Band gap, electron affinity and ionisation energy of films that contain silicon

The following table collects band gap, electron affinity and ionisation energy for 11 films that contain silicon. These are calculated values, obtained with PBEsol using GPAW.

<table>
<tr><th>crystal</th><th>crystal structure</th><th>film</th><th>band gap (eV)</th><th>electron affinity (eV)</th><th>ionisation energy (eV)</th></tr>
<tr><td>SiGe(100)</td><td>Iba2</td><td>6.8 Å, H-capped</td><td>0.5</td><td>3.7</td><td>4.202</td></tr>
<tr><td>SiGe2Sn(10-10)</td><td>P6_3mc</td><td>14.3 Å, H-capped</td><td>0.3</td><td>4.0</td><td>4.279</td></tr>
<tr><td>Si2Sn(101)</td><td>I4_1/amd</td><td>8.0 Å, H-capped</td><td>0.7</td><td>3.7</td><td>4.439</td></tr>
<tr><td>Mg5Si5Bi2As8(11-20)</td><td>–</td><td>10 Å, Bi at the surface</td><td>0.2</td><td>4.2</td><td>4.454</td></tr>
<tr><td>SiGe2(001)</td><td>C2/c</td><td>12.9 Å, H-capped</td><td>0.8</td><td>3.7</td><td>4.485</td></tr>
<tr><td>Si5Ge2C3(100)</td><td>C2</td><td>15.3 Å</td><td>0.4</td><td>4.3</td><td>4.715</td></tr>
<tr><td>SiGeSn(010)</td><td>Cm</td><td>4.2 Å, H-capped</td><td>1.8</td><td>3.1</td><td>4.934</td></tr>
<tr><td>Si2GeC(010)</td><td>Cm</td><td>3.5 Å</td><td>0.9</td><td>4.1</td><td>4.937</td></tr>
<tr><td>SiSn3(11-20)</td><td>P3m1</td><td>6.6 Å, H-capped</td><td>1.6</td><td>3.4</td><td>4.987</td></tr>
<tr><td>MgSiN2(110)</td><td>I-42d</td><td>11.4 Å</td><td>2.7</td><td>2.6</td><td>5.358</td></tr>
<tr><td>TiSiO4(010)</td><td>Cmmm</td><td>6.3 Å</td><td>1.5</td><td>6.3</td><td>7.788</td></tr>
</table>

If we compare the ionisation energy with the band gap, we see a general tendency for a higher ionisation energy to come with a larger band gap. Mg5Si5Bi2As8(11-20) and SiGe(100) are one example that goes against this tendency. Mg5Si5Bi2As8(11-20) has the higher ionisation energy (4.454 eV against 4.202 eV), but its band gap is smaller: 0.2 eV against 0.5 eV. Among the crystals in the table, MgSiN2(110) has the largest band gap (2.7 eV), and Mg5Si5Bi2As8(11-20) has the smallest band gap (0.2 eV).